Calculated density, band gap and volume per atom for 8 crystals that contain magnesium are given in the table. The calculations used vdW-DF2 as implemented in VASP. The mean atomic mass is not a result of the calculations. It follows directly from the formula.

```
crystal,density (g/cm³),mean atomic mass (u),band gap (eV),volume per atom (Å³)
MgO (rock salt),3.42,20.2,4.625,9.77
MgCN2 (R-3m),2.36,16.1,3.747,11.30
Mg3ZnC4N8 (R-3m),2.72,18.6,2.274,11.38
Mg4SeO3 (Pm-3m),3.52,28.0,3.056,13.24
MgBe2P2 (P-3m1),2.33,20.9,0.906,14.83
Mg2Si (antifluorite),1.94,25.6,0.347,21.83
Mg3ZnS4 (P-43m),2.40,33.3,2.681,23.05
Mg3ZnSe2S2 (Cmm2),2.98,45.0,2.071,25.09
```

There is a general tendency for the band gap to be smaller in crystals whose volume per atom is larger, with some departures. One departure from the trend: Mg3ZnS4 has a larger volume per atom than MgBe2P2 (23.05 Å³ versus 14.83 Å³), while its band gap is larger (2.681 eV versus 0.906 eV). The largest band gap in the table belongs to MgO (4.625 eV), and the smallest to Mg2Si (0.347 eV).